The following table gives calculated mean nearest-neighbour distance and surface energy for 12 films that contain arsenic. The calculations used MACE-MPA-0 and were carried out in MACE.

```
crystal           crystal structure    film  mean nearest-neighbour distance (Å)  surface energy (J/m²)
Ga3AlAs4(010)                    Cm   4.0 Å                               2.4467                   0.54
Ga5Sb4As(100)                  Imm2   6.5 Å                               2.5696                   0.43
Ga2InSb2As(100)               I-4m2   8.3 Å                               2.7800                   0.24
Sb2As2Te3S3(010)               C2/m   8.0 Å                               2.4835                   0.10
CdAs2O6(11-20)                P-31m   7.3 Å                               1.8601                   0.90
In3AsP2(11-20)                 P3m1  10.5 Å                               2.5649                   0.52
CaNi2As2(100)                I4/mmm   6.2 Å                               2.4556                   0.93
SrZn2SbAs(11-20)               P3m1   6.5 Å                               2.6877                   0.51
MoAs(11-20)                P6_3/mmc   8.3 Å                               2.4804                   1.46
Ga3AsP2(11-20)                 P3m1   7.9 Å                               2.3682                   0.65
In3Sb2As(010)                  Imm2  20.7 Å                               2.7391                   0.39
GaIn3As4(11-20)                 R3m   8.6 Å                               2.5871                   0.44
```

Sorting by surface energy and by mean nearest-neighbour distance gives broadly opposite orders, since crystals with a higher surface energy tend to have a smaller mean nearest-neighbour distance. SrZn2SbAs(11-20) and Sb2As2Te3S3(010) go against this tendency. The surface energy of SrZn2SbAs(11-20) (0.51 J/m²) is higher than that of Sb2As2Te3S3(010) (0.10 J/m²), yet its mean nearest-neighbour distance (2.6877 Å) is larger than the mean nearest-neighbour distance of Sb2As2Te3S3(010) (2.4835 Å). A second exception is MoAs(11-20), which has a higher surface energy than Ga3AsP2(11-20) (1.46 J/m² against 0.65 J/m²), yet its mean nearest-neighbour distance is larger than that of Ga3AsP2(11-20) (2.4804 Å against 2.3682 Å). The mean nearest-neighbour distance spans a range from 1.8601 Å for CdAs2O6(11-20) up to 2.7800 Å for Ga2InSb2As(100).